For 11 crystals of four elements, we calculated the mean nearest-neighbour distance, density and maximum atomic spin moment with PBEsol, using VASP. The results are collected in the table. The mean atomic mass in the table is not a result of the calculations. It follows directly from the chemical formula.

```json
[
  {"crystal": "Mn3AlAuO8", "structure": "Cm", "mean nearest-neighbour distance (Å)": 1.873, "density (g/cm³)": 6.4, "max. spin moment of an atom (μB)": 2.713, "mean atomic mass (u)": 39.75},
  {"crystal": "VMn3Ag2O8", "structure": "R-3m", "mean nearest-neighbour distance (Å)": 1.977, "density (g/cm³)": 6.1, "max. spin moment of an atom (μB)": 2.779, "mean atomic mass (u)": 39.96},
  {"crystal": "MgCdNiO3", "structure": "Cmcm", "mean nearest-neighbour distance (Å)": 2.030, "density (g/cm³)": 5.9, "max. spin moment of an atom (μB)": 1.191, "mean atomic mass (u)": 40.57},
  {"crystal": "Cr4FeNiS8", "structure": "F-43m", "mean nearest-neighbour distance (Å)": 2.205, "density (g/cm³)": 4.4, "max. spin moment of an atom (μB)": 2.578, "mean atomic mass (u)": 41.36},
  {"crystal": "V2CoNiSi2", "structure": "P-4m2", "mean nearest-neighbour distance (Å)": 2.316, "density (g/cm³)": 5.9, "max. spin moment of an atom (μB)": 0.095, "mean atomic mass (u)": 45.95},
  {"crystal": "LaVBN", "structure": "P4/nmm", "mean nearest-neighbour distance (Å)": 1.960, "density (g/cm³)": 6.5, "max. spin moment of an atom (μB)": 0.299, "mean atomic mass (u)": 53.67},
  {"crystal": "Ta3NbCr2C6", "structure": "Pmm2", "mean nearest-neighbour distance (Å)": 2.145, "density (g/cm³)": 10.9, "max. spin moment of an atom (μB)": 2.041, "mean atomic mass (u)": 67.65},
  {"crystal": "FeCoNiPd", "structure": "Pmmm", "mean nearest-neighbour distance (Å)": 2.525, "density (g/cm³)": 9.9, "max. spin moment of an atom (μB)": 2.848, "mean atomic mass (u)": 69.97},
  {"crystal": "Nb2Co7WMo3", "structure": "R3m", "mean nearest-neighbour distance (Å)": 2.465, "density (g/cm³)": 10.9, "max. spin moment of an atom (μB)": 0.930, "mean atomic mass (u)": 82.31},
  {"crystal": "Co2Ag5Pd2Sn3", "structure": "P3m1", "mean nearest-neighbour distance (Å)": 2.621, "density (g/cm³)": 10.3, "max. spin moment of an atom (μB)": 1.730, "mean atomic mass (u)": 102.18},
  {"crystal": "MnCoNi3Pt3", "structure": "Pmm2", "mean nearest-neighbour distance (Å)": 2.554, "density (g/cm³)": 14.5, "max. spin moment of an atom (μB)": 3.430, "mean atomic mass (u)": 109.40}
]
```

In most cases, the crystals whose density is higher are also those whose mean atomic mass is higher. One exception is Mn3AlAuO8, whose density of 6.4 g/cm³ is higher than the 4.4 g/cm³ of Cr4FeNiS8, whilst its mean atomic mass, 39.75 u, is lower than 41.36 u. Although the atoms of Cr4FeNiS8 are heavier than those of Mn3AlAuO8, they occupy more space (15.771 Å³ per atom against 10.307 Å³). Since density is mean atomic mass over volume per atom, this explains why Cr4FeNiS8 has the lower density. With 14.5 g/cm³, the density of MnCoNi3Pt3 is the highest in this table. The density of Cr4FeNiS8, 4.4 g/cm³, is the lowest. If you split the table into the 5 crystals that contain cobalt and the rest, the mean density is 10.3 g/cm³ for the first group and 6.7 g/cm³ for the second.